The density and formation energy reported here for 11 crystals of space group C2/m are calculated values. I obtained them with PBEsol, as implemented in the unnamed plane-wave code, and list them in the table.

<table>
<tr><th>crystal</th><th>density (g/cm³)</th><th>formation energy (eV/atom)</th></tr>
<tr><td>AgAu5</td><td>17.85</td><td>-0.026</td></tr>
<tr><td>HfTa4C5</td><td>14.32</td><td>-0.768</td></tr>
<tr><td>CoNiMo6B6</td><td>8.92</td><td>-0.565</td></tr>
<tr><td>TaNbV2C4</td><td>8.89</td><td>-0.559</td></tr>
<tr><td>In5Ag2</td><td>8.45</td><td>0.041</td></tr>
<tr><td>Pd5Si3Ge2</td><td>8.20</td><td>-0.421</td></tr>
<tr><td>LiGaCo2O4</td><td>5.70</td><td>-1.116</td></tr>
<tr><td>In2ICl</td><td>5.17</td><td>-0.694</td></tr>
<tr><td>NaLiNb4O10</td><td>4.83</td><td>-2.529</td></tr>
<tr><td>Li5In3O4</td><td>4.21</td><td>-1.141</td></tr>
<tr><td>Ca6Ge2SO</td><td>3.03</td><td>-1.353</td></tr>
</table>

The density and the formation energy broadly go together in this table. A higher density usually comes with a higher formation energy. The trend breaks down for HfTa4C5 relative to Pd5Si3Ge2. Its density is higher, at 14.32 g/cm³ against 8.20 g/cm³, but its formation energy is lower, at -0.768 eV/atom against -0.421 eV/atom. A further exception is found for CoNiMo6B6 and In5Ag2: CoNiMo6B6 has the higher density (8.92 g/cm³ against 8.45 g/cm³), yet its formation energy of -0.565 eV/atom is lower than the 0.041 eV/atom of In5Ag2.